This table collects calculated distance to the site's neighbours and maximum gap near the Fermi level for 9 point defects in crystals that contain oxygen, obtained with r2SCAN as implemented in VASP 6.6.1.

```
crystal     crystal structure                      defect  mean distance to neighbours (Å)  max. gap near the Fermi level (eV)
Sr3AlO4F               I4/mcm  Ca-doped, cell of 36 atoms                             2.80                                4.96
MgZn2O3                P2_1/m  Al-doped, cell of 24 atoms                             1.97                                2.16
WO3                    P4/nmm                    12.5% Nb                             1.98                                1.20
TiGeO4                   Cmmm                     6.25% N                             1.97                                1.78
AlIn3Cu4O8               P2/m                    12.5% Zn                             1.89                                0.50
ZnO               zinc blende                     12.5% H                             2.02                                2.05
ZrO2                 I4_1/amd                       25% F                             2.19                                3.24
GeO2                 P4_2/mnm  Sb-doped, cell of 24 atoms                             2.02                                1.53
Ta2O5                    C2/m                      25% Sn                             2.00                                2.50
```

On the whole, the maximum gap near the Fermi level follows the distance to the site's neighbours, with a larger distance to the site's neighbours usually accompanied by a larger maximum gap near the Fermi level. Compared with Al-doped MgZn2O3, Sb-doped GeO2 has the larger distance to the site's neighbours (2.02 Å against 1.97 Å), but its maximum gap near the Fermi level, 1.53 eV, is smaller than the 2.16 eV of Al-doped MgZn2O3. Of all entries, Ca-doped Sr3AlO4F has the largest maximum gap near the Fermi level (4.96 eV) and AlIn3Cu4O8 with 12.5% Zn the smallest (0.50 eV).